# Table of band gaps across crystals that contain tin

For 13 crystals that contain tin we calculated the band gaps with BLYP, using Quantum ESPRESSO. The results are collected in the table below. Structural relaxation was done separately, with PBE, ahead of the calculations reported here. The mean atomic mass follows from the formula, so it does not depend on the method used.

```json
[
  {"crystal": "Hf2Ni2Sn", "structure": "P4/mbm", "band gap (eV)": 0.0, "mean atomic mass (u)": 119},
  {"crystal": "Hf4AlNi4Sn", "structure": "P4/m", "band gap (eV)": 0.0, "mean atomic mass (u)": 109},
  {"crystal": "CuAg2Sn", "structure": "P3m1", "band gap (eV)": 0.0, "mean atomic mass (u)": 99},
  {"crystal": "SnP", "structure": "rock salt", "band gap (eV)": 0.0, "mean atomic mass (u)": 75},
  {"crystal": "SiSn", "structure": "I-4m2", "band gap (eV)": 0.0, "mean atomic mass (u)": 73},
  {"crystal": "TiSnPb2O6", "structure": "P4mm", "band gap (eV)": 1.2, "mean atomic mass (u)": 68},
  {"crystal": "HfSnO4", "structure": "Cmmm", "band gap (eV)": 2.2, "mean atomic mass (u)": 60},
  {"crystal": "Hf2GeSnO8", "structure": "Immm", "band gap (eV)": 2.0, "mean atomic mass (u)": 56},
  {"crystal": "RbLaSn2O6", "structure": "P4/mmm", "band gap (eV)": 1.0, "mean atomic mass (u)": 56},
  {"crystal": "RbKLa2Sn4O12", "structure": "I4/mmm", "band gap (eV)": 1.1, "mean atomic mass (u)": 53},
  {"crystal": "Cd2GeSnO6", "structure": "R3", "band gap (eV)": 0.7, "mean atomic mass (u)": 51},
  {"crystal": "SnO2", "structure": "R32", "band gap (eV)": 2.0, "mean atomic mass (u)": 50},
  {"crystal": "Sr2TiSnO6", "structure": "P4/mmm", "band gap (eV)": 1.9, "mean atomic mass (u)": 44}
]
```

Averaged over the 8 crystals that contain oxygen, the band gap is 1.5 eV, compared with 0.0 eV for the remaining crystals. Sorting by band gap and by mean atomic mass gives broadly opposite orders, since crystals with a larger band gap tend to have a lower mean atomic mass. HfSnO4 and Cd2GeSnO6 go against this tendency. The band gap of HfSnO4 (2.2 eV) is larger than that of Cd2GeSnO6 (0.7 eV), yet its mean atomic mass (60 u) is higher than the mean atomic mass of Cd2GeSnO6 (51 u). TiSnPb2O6 and RbLaSn2O6 are a further exception. The band gap is larger for TiSnPb2O6 (1.2 eV) than for RbLaSn2O6 (1.0 eV), but the mean atomic mass does not follow, since 68 u for TiSnPb2O6 is higher than 56 u for RbLaSn2O6. Band gaps from BLYP usually come out below the measured ones.